## Computed density, maximum zone-centre phonon frequency without LO shift and volume per atom of crystals of space group I4/mcm

Here are 13 crystals of space group I4/mcm with their density, maximum zone-centre phonon frequency without LO shift and volume per atom, calculated with MACE-MPA-0 using MACE. Keep in mind that the mean atomic mass comes from the formula, not from the calculations.

```
crystal  mean atomic mass (u)  density (g/cm³)  max. phonon at Γ, no LO shift (cm⁻¹)  volume per atom (Å³)
Na2Ga                    38.6              2.3                                   157                 27.60
AlGaS2                   40.2              3.2                                   461                 21.06
RbInS2                   66.1              3.8                                   315                 28.91
CaZrO3                   35.9              4.4                                   791                 13.69
YScO3                    36.4              4.8                                   789                 12.67
ZrZnO3                   40.9              5.2                                   887                 13.02
GaInTe2                 109.9              5.8                                   209                 31.41
TlSe                    141.7              7.6                                   184                 31.09
In2Cu                    97.7              8.0                                   152                 20.30
GaBiO3                   65.3              9.1                                   654                 11.98
NiMo2                    83.5             10.0                                   270                 13.88
Co2Ir                   103.4             12.8                                   243                 13.46
CuIr2                   149.3             18.0                                   408                 13.74
```

Where the mean atomic mass is higher, the density tends to be higher too. GaInTe2 doesn't follow this. Its mean atomic mass is higher than that of GaBiO3 (109.9 u against 65.3 u), yet its density, 5.8 g/cm³, is lower than the 9.1 g/cm³ of GaBiO3. It may look odd that GaInTe2 is less dense than GaBiO3 when its atoms are heavier. They just take up more room, 31.41 Å³ per atom against 11.98 Å³, and density is mass divided by that volume. The highest density belongs to CuIr2 (18.0 g/cm³), while Na2Ga has the lowest (2.3 g/cm³).